# Calculated net spin moments per atom of crystals that contain oxygen

Calculations with r2SCAN in VASP give the net spin moments per atom of the 8 crystals that contain oxygen listed below. The structures used here come from an earlier relaxation with PBEsol. Unlike the other columns, the mean atomic mass comes from the chemical formula, not from the calculations.

| crystal | structure | mean atomic mass (u) | net moment per atom (μB) |
|---|---|---|---|
| TaVO4 | Pmma | 49.3 | 0.333 |
| FePbO3 | cubic perovskite | 62.2 | 0.795 |
| Sr2Cu3Br2O4 | I4/mmm | 53.6 | 0.094 |
| ErNbO4 | I-4m2 | 54.0 | 0.500 |
| NaCrO2 | C2/m | 26.7 | 0.000 |
| RuPbO3 | cubic perovskite | 71.3 | 0.431 |
| Sr2HfRuO6 | I4/m | 55.1 | 0.200 |
| VO | rock salt | 33.5 | 0.000 |

As a rule, though not without exceptions, a larger net spin moment per atom goes with a higher mean atomic mass in this table. Compare TaVO4 with Sr2Cu3Br2O4: a larger net spin moment per atom for TaVO4 (0.333 μB against 0.094 μB) comes with a lower mean atomic mass (49.3 u against 53.6 u).